Screening of crystals that contain sulfur by lattice thermal conductivity at 300 K, elastic constant C12 and transverse speed of sound

The table below lists the lattice thermal conductivity at 300 K, elastic constant C12 and transverse speed of sound of 10 crystals that contain sulfur, all calculated with PBEsol in VASP 6.6.1.

| crystal | structure | lattice thermal conductivity at 300 K (W/(m K)) | C12 (GPa) | transverse speed of sound (km/s) |
|---|---|---|---|---|
| Zn2BeS3 | R3m | 22.11 | 59.1 | 3.263 |
| HgS | zinc blende | 1.66 | 54.9 | 1.435 |
| LiNbS2 | P6_3/mmc | 15.29 | 54.1 | 3.768 |
| Mg2Zn2TeS3 | P3m1 | 4.99 | 44.8 | 2.342 |
| MgS | rock salt | 18.31 | 41.4 | 4.523 |
| Zn2TeS | R3m | 9.48 | 39.3 | 2.303 |
| Cd3Te2S | I-4m2 | 3.68 | 29.1 | 1.618 |
| ZnAgPS4 | I-4 | 2.22 | 23.3 | 2.189 |
| Li2S | antifluorite | 13.22 | 20.7 | 4.466 |
| SiS2 | I-42d | 10.20 | -3.4 | 2.869 |

Crystals with a higher lattice thermal conductivity at 300 K mostly have a higher transverse speed of sound as well, though the trend is not strict. An exception to this trend shows up with Zn2BeS3 and Li2S. Although Zn2BeS3 has the higher lattice thermal conductivity at 300 K of the two (22.11 W/(m K) against 13.22 W/(m K)), its transverse speed of sound is lower, at 3.263 km/s against 4.466 km/s. Zn2BeS3 stands out with the highest lattice thermal conductivity at 300 K in the table (22.11 W/(m K)), and HgS has the lowest lattice thermal conductivity at 300 K (1.66 W/(m K)).